### Density of states near the Fermi level and net spin moment per atom of films that contain manganese

Below are the density of states near the Fermi level and net spin moment per atom of 11 films that contain manganese. They come from PBE calculations in GPAW 26.7.0.

```json
[
  {"crystal": "MnAlNi(11-20)", "crystal structure": "P6_3/mmc", "film": "8.3 Å", "DOS within 0.2 eV of the Fermi level (states/eV per atom)": 0.901, "net moment per atom (μB)": 1.12},
  {"crystal": "MnO(110)", "crystal structure": "rock salt", "film": "7.9 Å", "DOS within 0.2 eV of the Fermi level (states/eV per atom)": 0.470, "net moment per atom (μB)": 2.36},
  {"crystal": "Nb5Mn3Fe2(010)", "crystal structure": "–", "film": "11 Å, Fe at the surface", "DOS within 0.2 eV of the Fermi level (states/eV per atom)": 1.028, "net moment per atom (μB)": 0.41},
  {"crystal": "MnP(100)", "crystal structure": "Pnma", "film": "10.4 Å", "DOS within 0.2 eV of the Fermi level (states/eV per atom)": 0.638, "net moment per atom (μB)": 0.92},
  {"crystal": "MnCrTe2(11-20)", "crystal structure": "R3m", "film": "4.4 Å", "DOS within 0.2 eV of the Fermi level (states/eV per atom)": 0.593, "net moment per atom (μB)": 2.25},
  {"crystal": "CaMnSi(100)", "crystal structure": "P4/nmm", "film": "9.8 Å", "DOS within 0.2 eV of the Fermi level (states/eV per atom)": 0.773, "net moment per atom (μB)": 0.74},
  {"crystal": "NbMnGe4(100)", "crystal structure": "C2/m", "film": "12.6 Å", "DOS within 0.2 eV of the Fermi level (states/eV per atom)": 0.571, "net moment per atom (μB)": 0.32},
  {"crystal": "MnCuAs(010)", "crystal structure": "Pnma", "film": "7.4 Å", "DOS within 0.2 eV of the Fermi level (states/eV per atom)": 0.608, "net moment per atom (μB)": 1.21},
  {"crystal": "Mn2CoO3(110)", "crystal structure": "–", "film": "9 Å, Co at the surface", "DOS within 0.2 eV of the Fermi level (states/eV per atom)": 0.600, "net moment per atom (μB)": 1.87},
  {"crystal": "MnZnPd2(110)", "crystal structure": "Pmmm", "film": "9.0 Å", "DOS within 0.2 eV of the Fermi level (states/eV per atom)": 0.398, "net moment per atom (μB)": 1.10},
  {"crystal": "Mn2WB4(010)", "crystal structure": "Immm", "film": "6.2 Å", "DOS within 0.2 eV of the Fermi level (states/eV per atom)": 0.427, "net moment per atom (μB)": 0.61}
]
```

The net spin moment per atom ranges from 0.32 μB for NbMnGe4(100) to 2.36 μB for MnO(110). Here, knowing the net spin moment per atom says little about the density of states near the Fermi level. The net spin moment per atom of MnAlNi(11-20) (1.12 μB) is close to that of MnZnPd2(110) (1.10 μB). The density of states near the Fermi level, however, is 0.901 states/eV per atom for MnAlNi(11-20) and 0.398 states/eV per atom for MnZnPd2(110).